Calculated band gap and electron affinity of films that contain lead

The following table holds calculated values. It gives the band gap and electron affinity for 11 films that contain lead. The calculations used PBEsol in GPAW 26.7.0. Before these calculations, the structures were relaxed with another method. That method was r2SCAN.

\begin{tabular}{lrrrr}
\hline
crystal & crystal structure & film & band gap (eV) & electron affinity (eV) \\
\hline
PbSO3(010) & P2\_1/m & 5.3 Å & 3.3 & 2.60 \\
PbHBrO(100) & Pnma & 3.6 Å & 2.6 & 3.02 \\
HgPbS2(11-20) & R3m & 4.1 Å & 1.8 & 3.36 \\
Pb3Se2S(010) & Immm & 6.0 Å & 1.4 & 3.10 \\
PbO2(001) & rutile & 3.4 Å & 1.3 & 6.32 \\
Pb2TeS(11-20) & R-3m & 8.9 Å & 1.1 & 3.59 \\
PbSnS2(010) & Amm2 & 8.2 Å & 1.1 & 4.08 \\
Pb2SeS(110) & P4/mmm & 9.0 Å & 0.7 & 3.63 \\
MgPb2Te2Se(110) & I4mm & 6.3 Å & 0.7 & 4.04 \\
Pb4TeSe2S(001) & C2/m & 21.3 Å & 0.6 & 4.28 \\
GePb2C(11-20) & R3m & 4.0 Å & 0.5 & 3.88 \\
\hline
\end{tabular}

PbO2(001) has the largest electron affinity in the table, at 6.32 eV. PbSO3(010) has the smallest, at 2.60 eV. Where the band gap is larger, the electron affinity is usually smaller. PbO2(001) and GePb2C(11-20) form an exception. PbO2(001) has the larger band gap of the two, with 1.3 eV against 0.5 eV. Its electron affinity, however, is larger, with 6.32 eV against 3.88 eV.